**Table of lattice parameter c and net spin moment per atom for crystals of space group R3c**

We calculate the lattice parameter c and net spin moment per atom of 9 crystals of space group R3c with r2SCAN, using the unnamed code, and collect the results below.

| crystal | c (Å) | net moment per atom (μB) |
|---|---|---|
| VCrO3 | 13.7925 | 0.20 |
| ScCrO3 | 13.6958 | 0.00 |
| CrBiO3 | 13.5576 | 0.00 |
| TiMnO3 | 13.7699 | 1.00 |
| TiNiO3 | 13.8148 | 0.40 |
| MgRuO3 | 13.7245 | 0.40 |
| TiCrO3 | 13.9606 | 0.00 |
| GdGaO3 | 13.0517 | 1.40 |
| VFeO3 | 13.8167 | 0.60 |

VCrO3 and TiMnO3 agree closely in lattice parameter c at 13.7925 Å and 13.7699 Å, but their net spin moments per atom of 0.20 μB and 1.00 μB are clearly apart. The table shows no clear relation between the lattice parameter c and the net spin moment per atom. The 4 crystals that contain chromium have a mean net spin moment per atom of 0.05 μB, the others 0.76 μB.